Computed shear modulus and density for a set of crystals of two elements

Listed below are 7 crystals of two elements with their shear modulus and density, as obtained from SCAN calculations in GPAW.

```
crystal    structure  shear modulus (GPa)  density (g/cm³)
SiC      zinc blende                200.6             3.21
SnC      zinc blende                 93.4             6.79
GaP         wurtzite                 55.3             4.07
InP         wurtzite                 35.1             4.75
GaAs       rock salt                 27.0             6.38
ZnTe     zinc blende                 26.2             5.74
LiCl       rock salt                 25.1             2.11
```

Among the listed crystals, the shear modulus of SiC is highest and that of LiCl is lowest, with 200.6 GPa and 25.1 GPa respectively. From these values, no systematic dependence of the density on the shear modulus can be identified.